Crystals of space group Cc: minimum direct gap, density and effective hole mass

This brief covers 13 crystals of space group Cc. Their minimum direct gap, density and effective hole mass, as listed in the table, were calculated with PBEsol in GPAW 26.7.0.

```json
[
  {"crystal": "PtGeO3", "minimum direct gap (eV)": 0.707, "density (g/cm³)": 8.9, "hole mass (mₑ)": 1.804},
  {"crystal": "Ga2Se3", "minimum direct gap (eV)": 1.039, "density (g/cm³)": 5.1, "hole mass (mₑ)": 0.276},
  {"crystal": "Cd4SnS6", "minimum direct gap (eV)": 1.065, "density (g/cm³)": 4.8, "hole mass (mₑ)": 0.489},
  {"crystal": "Si2PbN4", "minimum direct gap (eV)": 1.180, "density (g/cm³)": 6.4, "hole mass (mₑ)": 1.174},
  {"crystal": "Cd4SiS6", "minimum direct gap (eV)": 1.425, "density (g/cm³)": 4.5, "hole mass (mₑ)": 1.128},
  {"crystal": "Al3As2P", "minimum direct gap (eV)": 1.562, "density (g/cm³)": 3.3, "hole mass (mₑ)": 0.272},
  {"crystal": "Al2Se3", "minimum direct gap (eV)": 1.830, "density (g/cm³)": 3.9, "hole mass (mₑ)": 1.034},
  {"crystal": "Cd2PbS3", "minimum direct gap (eV)": 1.971, "density (g/cm³)": 5.4, "hole mass (mₑ)": 1.007},
  {"crystal": "Na4GeO3", "minimum direct gap (eV)": 2.125, "density (g/cm³)": 2.9, "hole mass (mₑ)": 1.799},
  {"crystal": "Na4PbO3", "minimum direct gap (eV)": 2.286, "density (g/cm³)": 4.2, "hole mass (mₑ)": 3.199},
  {"crystal": "TiSiN2O", "minimum direct gap (eV)": 2.512, "density (g/cm³)": 2.8, "hole mass (mₑ)": 1.911},
  {"crystal": "Al2S3", "minimum direct gap (eV)": 2.848, "density (g/cm³)": 2.3, "hole mass (mₑ)": 1.383},
  {"crystal": "P2Te2O9", "minimum direct gap (eV)": 3.672, "density (g/cm³)": 4.5, "hole mass (mₑ)": 2.431}
]
```

The highest density in the table belongs to PtGeO3 (8.9 g/cm³). The lowest belongs to Al2S3 (2.3 g/cm³). As a rule, though not without exception, the crystals with a larger minimum direct gap show a lower density.

P2Te2O9 and Na4GeO3 run against this tendency. The minimum direct gap of P2Te2O9 is larger (3.672 eV against 2.125 eV), yet its density is higher (4.5 g/cm³ against 2.9 g/cm³). Cd2PbS3 and Cd4SiS6 also do not follow the trend. The minimum direct gap is larger for Cd2PbS3 (1.971 eV) than for Cd4SiS6 (1.425 eV), while the density of Cd2PbS3 (5.4 g/cm³) is higher than that of Cd4SiS6 (4.5 g/cm³). The 3 crystals that contain aluminium have a mean density of 3.2 g/cm³, compared with 5.0 g/cm³ for the rest.